Calculated formation energy, Fermi velocity and density of crystals of space group R3m

All values below come from PBE+D3(BJ) calculations in the unnamed code and give the formation energy, Fermi velocity and density of 13 crystals of space group R3m.

<table>
<tr><th>crystal</th><th>formation energy (eV/atom)</th><th>mean Fermi velocity (×10⁵ m/s)</th><th>density (g/cm³)</th></tr>
<tr><td>ZnCuAsBr</td><td>-0.16</td><td>6.752</td><td>5.23</td></tr>
<tr><td>YZrCl2</td><td>-1.44</td><td>0.955</td><td>4.24</td></tr>
<tr><td>SiSnSb2</td><td>0.26</td><td>4.034</td><td>4.71</td></tr>
<tr><td>ZrTeSe</td><td>-0.99</td><td>2.204</td><td>6.10</td></tr>
<tr><td>Cd2BiCl</td><td>-0.19</td><td>3.751</td><td>5.69</td></tr>
<tr><td>Zn2BiBr</td><td>-0.10</td><td>3.943</td><td>5.72</td></tr>
<tr><td>TaAsCl</td><td>-0.52</td><td>3.742</td><td>8.35</td></tr>
<tr><td>SiPbAs2</td><td>0.15</td><td>3.691</td><td>5.64</td></tr>
<tr><td>ZnSiSb2</td><td>0.15</td><td>4.803</td><td>5.10</td></tr>
<tr><td>MoPBr</td><td>-0.32</td><td>3.172</td><td>6.31</td></tr>
<tr><td>NbSeS</td><td>-1.02</td><td>2.304</td><td>5.72</td></tr>
<tr><td>TiSeS</td><td>-1.14</td><td>2.029</td><td>4.45</td></tr>
<tr><td>SnTeS</td><td>-0.11</td><td>6.472</td><td>6.01</td></tr>
</table>

Of all entries, TaAsCl has the highest density, 8.35 g/cm³, and YZrCl2 the lowest, 4.24 g/cm³. No clear trend links density to Fermi velocity in this table. The mean density is 6.41 g/cm³ for the 3 crystals that contain arsenic and 5.41 g/cm³ for all others. Compare ZrTeSe and SnTeS. Their densities nearly match at 6.10 g/cm³ and 6.01 g/cm³, while their Fermi velocities stand clearly apart at 2.204 ×10⁵ m/s and 6.472 ×10⁵ m/s.